The following table contains calculated values of the effective hole mass, elastic constant C11 and longitudinal speed of sound for 18 crystals of space group P3m1. The calculations were carried out in the unnamed plane-wave code with r2SCAN.

```
crystal	hole mass (mₑ)	C11 (GPa)	longitudinal speed of sound (km/s)
MgZnO2	1.280	207.70	6.81
YScGaN3	0.658	354.93	7.29
Mg6TeSe5	0.549	70.86	4.52
Mg3Te2Se	0.508	64.01	4.07
Mg3TeS2	0.486	79.75	5.11
ScAgS2	0.481	114.28	4.86
Ga3InN4	0.473	303.77	6.84
MgCd5Se3S3	0.412	82.89	4.02
MgZnSe2	0.410	86.56	4.50
BeCd5Se3S3	0.403	79.20	4.02
AlGa2In3N6	0.369	265.50	6.51
MgZn5Te5S	0.327	78.91	3.92
AlIn3N4	0.241	239.21	6.20
AlGa2AsP2	0.220	162.92	6.22
MgCdHgSe3	0.198	76.27	3.54
Al2GaSbAs2	0.190	123.64	5.20
AlGaBAs3	0.172	154.63	5.84
InAlSb2	0.131	87.67	4.13
```

The highest elastic constant C11 in the table is found for YScGaN3 (354.93 GPa), the lowest for Mg3Te2Se (64.01 GPa). A higher longitudinal speed of sound tends to go with a higher elastic constant C11 in this table. This does not hold for Mg6TeSe5 and MgCd5Se3S3. The longitudinal speed of sound of Mg6TeSe5 is higher (4.52 km/s against 4.02 km/s), but its elastic constant C11 is lower (70.86 GPa against 82.89 GPa). The tendency is also not followed by Mg3Te2Se and MgZn5Te5S. For Mg3Te2Se, the longitudinal speed of sound (4.07 km/s) is higher than for MgZn5Te5S (3.92 km/s), but the elastic constant C11 (64.01 GPa) is lower than for MgZn5Te5S (78.91 GPa). The 4 crystals that contain nitrogen have a mean elastic constant C11 of 290.85 GPa, the others one of 104.95 GPa.